Crystals that contain nitrogen: minimum direct gaps

Using FLEUR and LDA, the minimum direct gaps were calculated for 10 crystals that contain nitrogen. The results are tabulated below. Structural relaxation was carried out beforehand with r2SCAN+rVV10, and the resulting structures were used without further change. Unlike the other columns, the mean atomic mass is obtained from the formula rather than from the calculations.

| crystal | structure | minimum direct gap (eV) | mean atomic mass (u) |
|---|---|---|---|
| BN | zinc blende | 8.704 | 12 |
| BN | wurtzite | 8.176 | 12 |
| BN | NiAs type | 5.220 | 12 |
| BN | R3m | 4.560 | 12 |
| BN | Fmm2 | 4.395 | 12 |
| BN | P-6m2 | 4.283 | 12 |
| AlB2N3 | Fmm2 | 3.500 | 15 |
| AlB2N3 | Cm | 3.211 | 15 |
| InB2N3 | Fmm2 | 2.887 | 30 |
| GaBN2 | P3m1 | 0.894 | 27 |

There is a general tendency for the minimum direct gap to decrease as the mean atomic mass increases, with some departures from it. A case that does not fit is the comparison of InB2N3 (mean atomic mass 30 u, minimum direct gap 2.887 eV) with GaBN2 (mean atomic mass 27 u, minimum direct gap 0.894 eV), where the higher mean atomic mass is accompanied by a larger minimum direct gap.